For 13 crystals of two elements, the band gap, density and volume per atom were calculated with r2SCAN+D4 using the unnamed code. The values are given below. The mean atomic mass in the table is not a result of the calculations but follows directly from the formula.

| crystal | band gap (eV) | density (g/cm³) | mean atomic mass (u) | volume per atom (Å³) |
|---|---|---|---|---|
| BeI2 (Ibam) | 4.33 | 4.14 | 87.6 | 35.13 |
| CdTe (rock salt) | 0.00 | 7.17 | 120.0 | 27.77 |
| InP (zinc blende) | 1.09 | 4.75 | 72.9 | 25.51 |
| GaAs (zinc blende) | 1.06 | 5.35 | 72.3 | 22.46 |
| CdS (rock salt) | 0.75 | 5.98 | 72.2 | 20.05 |
| ZnS (zinc blende) | 2.75 | 4.18 | 48.7 | 19.35 |
| TeO2 (P2_12_12_1) | 3.55 | 5.75 | 53.2 | 15.36 |
| Li2S (antifluorite) | 3.87 | 1.67 | 15.3 | 15.20 |
| Nb2O5 (C2/m) | 2.72 | 4.52 | 38.0 | 13.95 |
| CuF2 (rutile) | 0.00 | 5.08 | 33.8 | 11.06 |
| Ni3Ge (Cu3Au type) | 0.00 | 9.46 | 62.2 | 10.92 |
| HfO2 (fluorite) | 4.32 | 10.86 | 70.2 | 10.73 |
| V2O5 (C2/c) | 1.65 | 4.27 | 26.0 | 10.10 |

A higher mean atomic mass mostly goes together with a larger volume per atom in this table. Exceptions exist, such as HfO2 compared with Li2S. The mean atomic mass of HfO2 (70.2 u) is higher than that of Li2S (15.3 u), but its volume per atom (10.73 Å³) is smaller than 15.20 Å³. In terms of volume per atom, BeI2 comes out on top with 35.13 Å³, and V2O5 at the bottom with 10.10 Å³. A mean volume per atom of 12.54 Å³ is obtained for the 4 crystals that contain oxygen, compared with 20.83 Å³ for the others.